Using PySCF 2.15.1 at the LDA level, I obtained the minimum direct gaps for 6 crystals that contain nickel, as tabulated below. For the crystal structures, I relied on a prior relaxation performed with PBEsol. The column of mean atomic masses reflects only the composition given by each formula, not the calculations.

| crystal | mean atomic mass (u) | minimum direct gap (eV) |
|---|---|---|
| TiNiGe | 59.73 | 1.337 |
| ScNiSb | 75.14 | 1.308 |
| TiNiSi | 44.88 | 1.242 |
| TiNiSn | 75.09 | 1.178 |
| ScNiBi | 104.21 | 1.101 |
| LuNiBi | 147.55 | 0.397 |

In general, the minimum direct gap is smaller where the mean atomic mass is higher, although the trend is not strict. An exception is found for TiNiGe and TiNiSi: the mean atomic mass of TiNiGe is higher (59.73 u against 44.88 u), yet its minimum direct gap is larger (1.337 eV against 1.242 eV). In terms of minimum direct gap, TiNiGe (1.337 eV) and LuNiBi (0.397 eV) mark the two ends of the set. Down the group, the minimum direct gap follows no single direction: TiNiSi 1.242 eV, TiNiGe 1.337 eV, TiNiSn 1.178 eV.